Calculations with optB88-vdW, run in SIESTA 5.4.2, provide the minimum direct gap, mean nearest-neighbour distance and density of the 12 crystals that contain fluorine below. The formula of each crystal fixes its mean atomic mass, so this column is not a calculated result.

| crystal | minimum direct gap (eV) | mean nearest-neighbour distance (Å) | mean atomic mass (u) | density (g/cm³) |
|---|---|---|---|---|
| BaBrF (P4/nmm) | 5.23 | 2.932 | 78.7 | 5.086 |
| BaIF (P4/nmm) | 4.25 | 3.010 | 94.4 | 5.365 |
| SrF2 (fluorite) | 6.84 | 2.525 | 41.9 | 4.206 |
| YTaBr7F (P1) | 1.45 | 2.433 | 84.8 | 4.584 |
| CsGeI2F (Pm) | 1.20 | 2.710 | 95.7 | 4.457 |
| K2SnF6 (P-3) | 4.70 | 2.184 | 34.5 | 3.830 |
| LaSF (P4/nmm) | 1.52 | 2.710 | 63.3 | 5.441 |
| BaClF (P4/nmm) | 5.83 | 2.850 | 63.9 | 4.490 |
| CsSbF6 (R-3) | 4.40 | 2.098 | 46.1 | 4.328 |
| CaCdBiF (P4/nmm) | 0.37 | 2.726 | 95.1 | 6.976 |
| PbF2 (Pnma) | 4.53 | 2.504 | 81.7 | 8.391 |
| HgF2 (fluorite) | 1.25 | 2.430 | 79.5 | 8.964 |

- SrF2 shows the largest minimum direct gap in the table, at 6.84 eV, while CaCdBiF shows the smallest minimum direct gap, at 0.37 eV.
- In most pairs of crystals, the one with the larger minimum direct gap has the lower mean atomic mass.
- Against the trend, the mean atomic mass of BaBrF is higher than that of CsSbF6, 78.7 u against 46.1 u, although its minimum direct gap is larger, 5.23 eV against 4.40 eV.
- The minimum direct gap drops steadily along BaClF 5.83 eV, BaBrF 5.23 eV, BaIF 4.25 eV, where a single element descends its group.
- The 3 crystals that contain barium have a mean minimum direct gap of 5.10 eV, the others a mean of 2.92 eV.